The following table gives the distance to the site's neighbours and change in volume per atom of 14 point defects in crystals that contain tellurium, as calculated with HSE06 in the unnamed code.

| crystal | crystal structure | defect | mean distance to neighbours (Å) | change in volume (%) |
|---|---|---|---|---|
| Ga2TeSe2 | I4_1md | Bi-doped, cell of 30 atoms | 2.71 | 0.12 |
| PdTe | NiAs type | 4.17% Bi | 3.03 | 2.48 |
| MgCu2GeTe4 | I-42m | Cd-doped, cell of 32 atoms | 2.81 | 2.79 |
| BeTe | zinc blende | Br-doped, cell of 54 atoms | 2.54 | -0.34 |
| Sn2Pb4Te5Se | P3m1 | Au-doped, cell of 36 atoms | 3.12 | -0.87 |
| In2CuAgTe2Se2 | C2 | Sb-doped, cell of 32 atoms | 2.71 | -0.29 |
| PtTe2 | CdI2 type | S-doped, cell of 27 atoms | 2.48 | -0.07 |
| Ga2Te5 | I4/m | 25% Zn | 2.67 | -4.00 |
| AuSbTe | C2/c | Bi-doped, cell of 36 atoms | 3.20 | -0.79 |
| In4CuAg3Te8 | P-4 | Bi-doped, cell of 32 atoms | 2.83 | 0.27 |
| SnTe | rock salt | 12.5% S | 3.10 | -0.02 |
| CdCuAgSiTe4 | I-4 | 20% Pb | 3.09 | 3.69 |
| Mg2Zn2Hg3Te7 | Cm | 14.3% Sb | 2.77 | -0.36 |
| PbTe | rock salt | 6.25% Re | 2.78 | -2.14 |

No clear relation between the change in volume per atom and the distance to the site's neighbours was evident in this table. Averaged over the 4 crystals that contain copper, the change in volume per atom was 1.61 %, compared with -0.60 % for the remaining crystals. The change in volume per atom ranged from -4.00 % for Ga2Te5 with 25% Zn to 3.69 % for CdCuAgSiTe4 with 20% Pb.